For 6 films that contain nitrogen, we compute the surface energy, minimum direct gap, mean nearest-neighbour distance and ionisation energy with PBE+D3(BJ), using SIESTA 5.4.2, and collect the results in the table below.

```
crystal        crystal structure   film  surface energy (J/m²)  minimum direct gap (eV)  mean nearest-neighbour distance (Å)  ionisation energy (eV)
Si3N4(0001)               P6_3/m  5.9 Å                   3.07                     2.19                               1.6778                    6.09
CaGeN2(110)                I-42d  3.8 Å                   1.63                     1.50                               1.9473                    4.14
MgSnN2(11-20)                R3m  6.8 Å                   1.63                     0.42                               2.0352                    5.05
LuCuIN(11-20)               P3m1  5.6 Å                   1.06                     1.09                               2.1297                    3.50
Sn3N4(0001)               P6_3/m  3.4 Å                   0.99                     1.31                               2.0656                    5.99
Al2PN(11-20)                P3m1  3.5 Å                   0.79                     2.72                               1.9323                    5.71
```

The largest minimum direct gap we find is that of Al2PN(11-20), 2.72 eV, and the smallest minimum direct gap is that of MgSnN2(11-20), 0.42 eV. The minimum direct gap and the mean nearest-neighbour distance mostly move in opposite directions: a larger minimum direct gap usually comes with a smaller mean nearest-neighbour distance. The trend breaks for LuCuIN(11-20) and MgSnN2(11-20). Although the minimum direct gap of LuCuIN(11-20) is larger (1.09 eV, compared with 0.42 eV for MgSnN2(11-20)), the mean nearest-neighbour distance of LuCuIN(11-20) is larger (2.1297 Å, compared with 2.0352 Å).